**Crystals of space group P2_1 that contain oxygen, calculated lattice parameter b, density and lattice parameter c**

Calculated values (PET-OMAD-S, UPET) of the lattice parameter b, density and lattice parameter c are tabulated for 7 crystals of space group P2_1 that contain oxygen.

```
crystal	b (Å)	density (g/cm³)	c (Å)
CrWO6	7.590	5.3	6.991
WMoO6	7.568	5.7	7.411
SnSiO4	7.459	3.3	7.503
ZrMoO4	5.130	6.4	5.126
HfWO4	5.048	11.0	5.221
HfTiO4	5.016	7.7	5.121
SiGeN2O	4.989	3.7	5.381
```

The density ranges from 3.3 g/cm³ for SnSiO4 to 11.0 g/cm³ for HfWO4. Where the density is higher, the lattice parameter c is mostly smaller. Against the tendency, the lattice parameter c of WMoO6 is larger than that of SiGeN2O (7.411 Å against 5.381 Å), although WMoO6 has the higher density (5.7 g/cm³ against 3.7 g/cm³).